Gallium-doped crystals compared by substitution energy and maximum atomic spin moment

Below you will find 8 gallium-doped crystals, each with its substitution energy and maximum atomic spin moment. These numbers were calculated, not measured: the method is PBEsol, and the program is VASP.

\begin{tabular}{lrrrr}
\hline
crystal & crystal structure & defect & substitution energy (eV) & max. spin moment of an atom (μB) \\
\hline
TiSiO4 & F-43m & Ga-doped, cell of 24 atoms & 5.57 & 0.070 \\
SiO2 & P4\_12\_12 & Ga-doped, cell of 24 atoms & 5.78 & 0.120 \\
TiSi2O6 & C2 & Ga-doped, cell of 36 atoms & 6.13 & 0.127 \\
La2Zr2O7 & Fd-3m & Ga-doped, cell of 44 atoms & 7.31 & 0.145 \\
Sn3N4 & P31c & Ga-doped, cell of 28 atoms & 0.44 & 0.203 \\
Y2C3N6 & C2/m & Ga-doped, cell of 33 atoms & 3.32 & 0.223 \\
Al2SiO5 & P-1 & Ga-doped, cell of 32 atoms & 5.27 & 0.231 \\
MnSnO3 & R3c & Ga-doped, cell of 40 atoms & -0.60 & 4.297 \\
\hline
\end{tabular}

The highest substitution energy belongs to Ga-doped La2Zr2O7 (7.31 eV), and the lowest to Ga-doped MnSnO3 (−0.60 eV). As a general tendency, the substitution energy is lower where the maximum atomic spin moment is larger. Ga-doped La2Zr2O7 and Ga-doped TiSiO4 go against this. With 0.145 μB, Ga-doped La2Zr2O7 has the larger maximum atomic spin moment (for Ga-doped TiSiO4 it is 0.070 μB), but the substitution energy of Ga-doped La2Zr2O7, 7.31 eV, is higher than that of Ga-doped TiSiO4, 5.57 eV. We treat every defect as neutral, with energies given for atoms exchanged with the pure elements.